Maximum atomic spin moment and band gap on the k-point mesh of crystals of space group P4/nmm that contain fluorine

The table lists maximum atomic spin moment and band gap on the k-point mesh for 8 crystals of space group P4/nmm that contain fluorine, calculated with PBE+U in VASP. A gap below 0.1 eV counts as zero.

| crystal | max. spin moment of an atom (μB) | gap on the k-point mesh (eV) |
|---|---|---|
| Sr2MnO3F | 3.8 | 0.0 |
| Ba2NiO3F | 1.5 | 0.0 |
| Ba2MnO3F | 3.9 | 0.0 |
| Li2CoOF2 | 2.7 | 1.1 |
| Sr2CoO3F | 2.9 | 1.4 |
| CsKV2F8 | 1.9 | 2.4 |
| LiNiOF | 1.8 | 2.6 |
| CsRbFe2F8 | 4.4 | 3.6 |

The maximum atomic spin moment is largest for CsRbFe2F8 (4.4 μB) and smallest for Ba2NiO3F (1.5 μB). The band gap on the k-point mesh does not follow the maximum atomic spin moment in any clear way here.